The following table contains calculated maximum atomic spin moment and band gap for 10 crystals that contain oxygen. The calculations used revTPSS as implemented in VASP. These calculations used structures relaxed in advance with r2SCAN. The mean atomic mass is determined by the formula and requires no calculation.

| crystal | mean atomic mass (u) | max. spin moment of an atom (μB) | band gap (eV) |
|---|---|---|---|
| MnSeO4 (Cmcm) | 33.0 | 4.46 | 0.6 |
| FePO4 (Cmcm) | 25.1 | 4.08 | 0.0 |
| CoSnO3 (R-3) | 45.1 | 2.62 | 0.3 |
| TiCo2SnO6 (R3) | 38.0 | 2.60 | 0.9 |
| VO2 (I4_1/amd) | 27.6 | 1.09 | 0.0 |
| VCdO3 (Pnma) | 42.3 | 0.99 | 0.0 |
| VCdO3 (Cmcm) | 42.3 | 0.97 | 0.7 |
| AlRuBi2O6 (R-3) | 64.2 | 0.72 | 0.0 |
| ZnCuSn4O10 (Amm2) | 47.7 | 0.64 | 0.5 |
| Ca2PtRhO6 (C2/m) | 47.4 | 0.56 | 0.0 |

The 3 crystals that contain tin have a mean band gap of 0.6 eV, the others a mean of 0.2 eV. Among the crystals listed, the band gap gives no clear indication of the maximum atomic spin moment.